**Crystals of space group Pc that contain sulfur and their lattice parameters b**

The following table contains calculated values: the lattice parameters b of 6 crystals of space group Pc that contain sulfur, obtained with SevenNet-0 in SevenNet. The mean atomic mass follows from the formula and is therefore not a calculated result. It should be kept in mind that such calculations do not establish whether every one of these crystals can be made. Some are known only on paper.

```
crystal       b (Å)  mean atomic mass (u)
SnSeS         8.491                 76.58
Li2MgSnS4     6.938                 35.64
Li2MgSnSe3S   7.225                 53.23
Li2Ga2S3O     6.476                 33.19
Li2MgSnSe2S2  7.143                 47.37
Li2Ga2SO3     5.569                 29.17
```

The largest lattice parameter b is found for SnSeS and the smallest for Li2Ga2SO3. If the crystals are ranked by lattice parameter b, the ranking by mean atomic mass is reproduced exactly. For the 3 crystals that contain selenium, the lattice parameter b averages 7.620 Å, against 6.328 Å for the other crystals.